The table lists the band gap, mean nearest-neighbour distance and density of 6 crystals that contain boron, calculated with SOGGA11 in VASP.

```
crystal,band gap (eV),mean nearest-neighbour distance (Å),density (g/cm³)
Pd2B (I4/mcm),0.0,2.3443,10.21
NiPdB (P4/mbm),0.0,2.1610,9.02
NiPdB (P4/nbm),0.0,2.1565,9.00
CuBSe2 (I-42d),1.0,2.1517,5.75
BP (wurtzite),0.5,1.9479,3.02
B3PN2 (Imm2),0.3,1.6312,3.36
```

The 3 crystals that contain palladium have a mean band gap of 0.0 eV, against 0.6 eV for the others. A larger band gap generally goes with a lower density. The trend does not hold for CuBSe2 against BP. Although CuBSe2 has a larger band gap, 1.0 eV compared with 0.5 eV, its density of 5.75 g/cm³ is higher than the 3.02 g/cm³ of BP.